For 10 crystals of space group R3 that contain sulfur, the lattice parameter a, elastic constant C13 and elastic constant C44 were calculated in UPET 0.3.1 at the PET-MAD-S 1.6 level and are listed in the table.

| crystal | a (Å) | C13 (GPa) | C44 (GPa) |
|---|---|---|---|
| Ag3SI | 6.974 | 33.71 | 9.1 |
| ScAlGa2S6 | 6.207 | 59.22 | 29.2 |
| ScAl2GaS6 | 6.191 | 58.96 | 37.8 |
| Li2HfWS6 | 6.278 | 32.92 | 4.1 |
| K3SI | 8.266 | 9.64 | 9.7 |
| LuAlGa2S6 | 6.269 | 55.69 | 26.0 |
| Ag3SCl | 6.646 | 33.94 | 8.2 |
| Ag3SBr | 6.809 | 31.76 | 9.0 |
| Mg3Zn3Se2S4 | 6.896 | 39.57 | 19.8 |
| LuAl2GaS6 | 6.257 | 57.68 | 34.9 |

Crystals with a higher elastic constant C44 mostly have a higher elastic constant C13 as well. K3SI and Ag3SCl break the pattern. K3SI has the higher elastic constant C44, 9.7 GPa to 8.2 GPa, but its elastic constant C13 is lower, 9.64 GPa to 33.94 GPa. The 4 crystals that contain gallium have a mean elastic constant C44 of 32.0 GPa, the others one of 10.0 GPa.